**Crystals of two elements: net spin moment per atom and density of states near the Fermi level**

This data set lists the net spin moment per atom and density of states near the Fermi level of 9 crystals of two elements. All values were calculated with PBEsol in VASP 6.6.1.

```
crystal  structure  net moment per atom (μB)  DOS within 0.2 eV of the Fermi level (states/eV per atom)
TbTe2       P4/nmm                      1.94                                                       2.67
FeCo2         Cmcm                      1.84                                                       1.12
FeNi            C2                      1.59                                                       0.86
Co4Pd3        C2/m                      1.15                                                       0.94
FeB       I4_1/amd                      0.66                                                       0.71
Ni4Rh         R-3m                      0.65                                                       1.66
CoRu2        P-3m1                      0.42                                                       0.97
NiPt3         C2/c                      0.36                                                       1.63
RuMo     CsCl type                      0.12                                                       2.10
```

Across these entries, net spin moment per atom does not follow density of states near the Fermi level in any obvious way. The mean net spin moment per atom is 1.36 μB for the 3 crystals that contain iron and 0.77 μB for those that do not. At 1.94 μB, the net spin moment per atom of TbTe2 is the largest in the table, whereas that of RuMo, at 0.12 μB, is the smallest.